# Films that contain copper: mean nearest-neighbour distance and net spin moment per atom

For 9 films that contain copper, mean nearest-neighbour distance and net spin moment per atom were calculated with PBEsol in the unnamed code, and the table gives the results.

\begin{tabular}{lrrrr}
\hline
crystal & crystal structure & film & mean nearest-neighbour distance (Å) & net moment per atom (μB) \\
\hline
Ba2CuP2O8(001) & C2/m & 6.6 Å & 1.7345 & 0.08 \\
Zn2CuAs2O8(001) & P-1 & 18.8 Å & 1.7540 & 0.08 \\
Ni2Cu5(110) & – & 9 Å, Ni at the surface & 2.4084 & 0.10 \\
Ni2Cu7(10-10) & P-31m & 3.7 Å & 2.3837 & 0.11 \\
CoCuSn4(101) & P4/mmm & 3.6 Å & 2.6066 & 0.12 \\
CoCu2(110) & C2/m & 9.4 Å & 2.3869 & 0.54 \\
AlInCo4Cu2(001) & – & 8 Å, In at the surface & 2.4296 & 0.62 \\
CoCu(001) & P2/m & 12.1 Å & 2.4064 & 0.81 \\
FeNi2Cu(001) & – & 9 Å, Cu at the surface & 2.4475 & 0.90 \\
\hline
\end{tabular}

Where the mean nearest-neighbour distance is larger, the net spin moment per atom is mostly larger too. The tendency fails for CoCuSn4(101) and CoCu(001): mean nearest-neighbour distance 2.6066 Å against 2.4064 Å, net spin moment per atom 0.12 μB against 0.81 μB. The crystal with the larger mean nearest-neighbour distance, CoCuSn4(101), has the smaller net spin moment per atom. Ni2Cu5(110) and AlInCo4Cu2(001) have nearly the same mean nearest-neighbour distance, 2.4084 Å and 2.4296 Å, but clearly different net spin moments per atom, 0.10 μB and 0.62 μB.